**Table of elastic constant C12 and elastic constant C44 for crystals that contain indium**

The table below lists the elastic constant C12 and elastic constant C44 of 9 crystals that contain indium, all calculated with PBE in VASP.

```
crystal    structure  C12 (GPa)  C44 (GPa)
AlInO3      P6_3/mmc     136.29      110.8
InTlTe2       I4/mcm      13.86       10.6
V3InN4         Pm-3m     145.19      109.6
InFeCo2      Heusler     134.89       91.3
Li2AlIn      Heusler      33.87       47.5
AlInO3           R3c     142.86       84.0
Cs2NaInF6      Fm-3m      23.25       19.4
ScAlIn2N4      P-42m     118.64       84.0
InH2F         P4/mmm      12.83       11.0
```

Among these crystals, AlInO3 (P6_3/mmc) has the highest elastic constant C44, 110.8 GPa, and InTlTe2 the lowest elastic constant C44, 10.6 GPa. Moving to entries with a higher elastic constant C12, one usually finds that the elastic constant C44 is higher as well. An exception is AlInO3 (R3c): its elastic constant C12 (142.86 GPa) is higher than that of InFeCo2 (134.89 GPa), yet its elastic constant C44, 84.0 GPa, is lower than that of InFeCo2 (91.3 GPa).